Listed here are 8 point defects in crystals that contain germanium together with their maximum gap near the Fermi level and change in volume per atom. The values were computed with PBEsol in GPAW.

```
crystal,crystal structure,defect,max. gap near the Fermi level (eV),change in volume (%)
Ge3N4,I-43d,12.5% O,0.7,3.27
CdGeP2,I-42d,12.5% In,0.6,1.12
Na2Ge2Se5,Cmcm,"As-doped, cell of 36 atoms",0.6,-2.16
Ca2Ge,Pnma,25% As,0.5,-0.26
GeS,Pnma,"Sb-doped, cell of 32 atoms",0.5,1.78
Si3Ge,P-4m2,"P-doped, cell of 32 atoms",0.3,-1.21
Si5Ge7,P3m1,"In-doped, cell of 36 atoms",0.3,1.56
Ge2SnTe2Se,P3m1,"I-doped, cell of 24 atoms",0.2,0.91
```

The values of the change in volume per atom and of the maximum gap near the Fermi level appear unrelated in this table. The change in volume per atom ranges from -2.16 % for As-doped Na2Ge2Se5 to 3.27 % for Ge3N4 with 12.5% O.